## Crystals that contain sulfur, computed band gaps

This table covers 13 crystals that contain sulfur. The columns give band gaps, calculated with HSE06 in the unnamed plane-wave code. These calculations start from structures relaxed with another method, PBEsol. No calculation is needed for the mean atomic mass. The formula gives it.

```
crystal	band gap (eV)	mean atomic mass (u)
MgZn4S5 (R3m)	3.52	45
MnS (Cmc2_1)	3.50	43
Cu4SO (P-43m)	2.36	50
CdS (wurtzite)	2.27	72
WS3 (P4/ncc)	1.45	70
LaNbS4 (C2/c)	0.99	60
HgS (P6_3/mmc)	0.41	116
TaVS5 (I4mm)	0.00	56
ZrHf3Si4Se2S2 (I4mm)	0.00	80
TiCr2S4 (C2/m)	0.00	40
TiNb2WS8 (Cm)	0.00	56
FeRh2S4 (C2/m)	0.00	56
PdS (NiAs type)	0.00	69
```

No clear link between the band gap and the mean atomic mass appears here.